# Films with (11-20) faces: ionisation energy, electron affinity and minimum direct gap

In this exercise we work with 11 films with (11-20) faces, whose ionisation energy, electron affinity and minimum direct gap were computed at the LDA level in Quantum ESPRESSO.

| crystal | crystal structure | film | ionisation energy (eV) | electron affinity (eV) | minimum direct gap (eV) |
|---|---|---|---|---|---|
| Sr2CaF6(11-20) | P-3m1 | 3.9 Å | 7.42 | 1.40 | 6.018 |
| ScAlN2(11-20) | R3m | 8.1 Å | 4.47 | 2.55 | 1.947 |
| ScAlCu2O4(11-20) | P-3m1 | 6.0 Å | 4.65 | 2.84 | 1.841 |
| Si3Ge(11-20) | P3m1 | 9.6 Å, H-capped | 4.79 | 3.60 | 1.599 |
| Sn2AsI(11-20) | R-3m | 4.2 Å | 4.63 | 3.90 | 1.088 |
| MgZn2O3(11-20) | P3m1 | 6.4 Å | 5.98 | 4.11 | 1.864 |
| Ga4SbAsP2(11-20) | – | 8 Å, As at the surface | 5.20 | 4.32 | 1.128 |
| LiZnSb(11-20) | P6_3mc | 6.5 Å | 4.63 | 4.35 | 0.747 |
| Ge3C(11-20) | R3m | 3.6 Å | 4.86 | 4.37 | 0.736 |
| Al2SbAs(11-20) | R3m | 14.6 Å | 5.10 | 4.66 | 0.963 |
| Si2Ge5C(11-20) | P3m1 | 9.4 Å | 4.82 | 4.67 | 0.279 |

Comparing ionisation energy with minimum direct gap row by row, no consistent pattern appears.